For 15 crystals that contain gallium, the table shows the formation energy and maximum atomic spin moment. These were obtained from PBE calculations in Quantum ESPRESSO 7.5. The column with the mean atomic mass is not a computed result. It is derived from the formula.

```json
[
  {"crystal": "MnGa2O4", "structure": "spinel", "mean atomic mass (u)": 36.9, "formation energy (eV/atom)": -1.729, "max. spin moment of an atom (μB)": 3.91},
  {"crystal": "Ga2Fe3Co3Ir2", "structure": "P4mm", "mean atomic mass (u)": 86.8, "formation energy (eV/atom)": -0.168, "max. spin moment of an atom (μB)": 2.99},
  {"crystal": "Cr4GaCuS8", "structure": "F-43m", "mean atomic mass (u)": 42.7, "formation energy (eV/atom)": -0.715, "max. spin moment of an atom (μB)": 2.67},
  {"crystal": "GaInCo2Cu2", "structure": "P-6m2", "mean atomic mass (u)": 71.6, "formation energy (eV/atom)": 0.120, "max. spin moment of an atom (μB)": 1.22},
  {"crystal": "MnGaPtOs", "structure": "R3m", "mean atomic mass (u)": 127.5, "formation energy (eV/atom)": -0.171, "max. spin moment of an atom (μB)": 3.42},
  {"crystal": "Mn3GaFe3Ge", "structure": "P4mm", "mean atomic mass (u)": 59.3, "formation energy (eV/atom)": -0.069, "max. spin moment of an atom (μB)": 2.22},
  {"crystal": "MnGaNiAg", "structure": "P4mm", "mean atomic mass (u)": 72.8, "formation energy (eV/atom)": -0.036, "max. spin moment of an atom (μB)": 3.31},
  {"crystal": "CrGaO3", "structure": "R3c", "mean atomic mass (u)": 33.9, "formation energy (eV/atom)": -1.858, "max. spin moment of an atom (μB)": 2.43},
  {"crystal": "Ga2CoO4", "structure": "spinel", "mean atomic mass (u)": 37.5, "formation energy (eV/atom)": -1.488, "max. spin moment of an atom (μB)": 2.38},
  {"crystal": "AlGa2Fe9", "structure": "I4/mmm", "mean atomic mass (u)": 55.8, "formation energy (eV/atom)": -0.120, "max. spin moment of an atom (μB)": 2.49},
  {"crystal": "AlGa2InCu2O8", "structure": "Pm", "mean atomic mass (u)": 38.3, "formation energy (eV/atom)": -1.492, "max. spin moment of an atom (μB)": 0.60},
  {"crystal": "GaInCuO4", "structure": "Imma", "mean atomic mass (u)": 44.6, "formation energy (eV/atom)": -1.244, "max. spin moment of an atom (μB)": 0.59},
  {"crystal": "GaFe3O6", "structure": "R3", "mean atomic mass (u)": 33.3, "formation energy (eV/atom)": -1.391, "max. spin moment of an atom (μB)": 3.58},
  {"crystal": "GaCuO2", "structure": "Cmmm", "mean atomic mass (u)": 41.3, "formation energy (eV/atom)": -1.083, "max. spin moment of an atom (μB)": 0.03},
  {"crystal": "Mn2Al2GaPb", "structure": "P4mm", "mean atomic mass (u)": 73.5, "formation energy (eV/atom)": 0.037, "max. spin moment of an atom (μB)": 2.19}
]
```

The maximum atomic spin moment of MnGa2O4 is 3.91 μB, the largest in the table. The maximum atomic spin moment of GaCuO2 is 0.03 μB, the smallest. In this table, the formation energy and the maximum atomic spin moment show no clear relation.

Compare Ga2CoO4 with AlGa2InCu2O8. Their values of formation energy are close, at −1.488 eV/atom and −1.492 eV/atom. Their values of maximum atomic spin moment are not: 2.38 μB and 0.60 μB. The 5 crystals that contain copper have a mean maximum atomic spin moment of 1.02 μB. For the others, the mean is 2.89 μB.